### Calculated density, density of states near the Fermi level and lattice parameter a for crystals of space group P-3m1 that contain aluminium

The 8 crystals of space group P-3m1 that contain aluminium in this table are compared by density, density of states near the Fermi level and lattice parameter a. The calculations used PW91 and were run in VASP 6.6.1.

| crystal | density (g/cm³) | DOS within 0.2 eV of the Fermi level (states/eV per atom) | a (Å) |
|---|---|---|---|
| Al2CuRu3 | 8.677 | 1.1 | 4.2399 |
| TiAl | 3.674 | 0.8 | 2.9577 |
| TiAl2Ru3 | 8.038 | 0.6 | 4.3050 |
| NbAl2Ru3 | 8.595 | 0.5 | 4.3537 |
| AlPd2Si2 | 6.131 | 0.4 | 4.2006 |
| AlCo2Si2 | 5.378 | 0.3 | 3.9360 |
| Al3Ni2 | 4.743 | 0.3 | 4.0429 |
| AlIr2Si2 | 10.261 | 0.2 | 4.1615 |

Sorted by lattice parameter a, the crystals fall roughly into the same order by density. A larger lattice parameter a usually comes with a higher density. Compare TiAl2Ru3 (lattice parameter a 4.3050 Å, density 8.038 g/cm³) with AlIr2Si2 (lattice parameter a 4.1615 Å, density 10.261 g/cm³). The lattice parameter a is larger for TiAl2Ru3, but the density is lower, contrary to the tendency. Among the 3 crystals that contain ruthenium, the lattice parameter a averages 4.2995 Å, and among the others it averages 3.8597 Å.